## Poisson's ratio, entropy at 298 K and Young's modulus of crystals of space group R-3m

I ran PET-OMAD-S calculations in UPET for 13 crystals of space group R-3m and collected their Poisson's ratio, entropy at 298 K and Young's modulus in the table below.

| crystal | Poisson's ratio | entropy at 298 K (J/(K·mol of atoms)) | Young's modulus (GPa) |
|---|---|---|---|
| Bi | 0.3160 | 55 | 37.79 |
| KLaTe2 | 0.3135 | 50 | 28.10 |
| CsYTe2 | 0.2531 | 48 | 41.84 |
| Ba2BrN | 0.3025 | 44 | 44.67 |
| KYTe2 | 0.2446 | 44 | 44.48 |
| NaInSe2 | 0.2620 | 40 | 58.02 |
| GaSb | 0.2838 | 40 | 60.01 |
| MgCdSe2 | 0.2819 | 40 | 85.99 |
| ScGaIn2N4 | 0.2828 | 22 | 244.37 |
| LiHF2 | 0.3115 | 17 | 56.76 |
| MgHf2B6 | 0.1508 | 14 | 431.76 |
| Nb2VB6 | 0.1829 | 13 | 466.75 |
| HfV2B6 | 0.1525 | 12 | 512.29 |

Sorting the table by Young's modulus puts most crystals in roughly the reverse order by Poisson's ratio, so a higher Young's modulus usually means a lower Poisson's ratio. An example against the trend: GaSb has a higher Young's modulus than CsYTe2, 60.01 GPa compared with 41.84 GPa, and still a higher Poisson's ratio, 0.2838 compared with 0.2531.

No crystal in the table exceeds Bi in Poisson's ratio (0.3160), and none falls below MgHf2B6 (0.1508). I split the table into the 3 crystals that contain boron and the remainder. The mean Poisson's ratio is 0.1621 in the first group and 0.2852 in the second.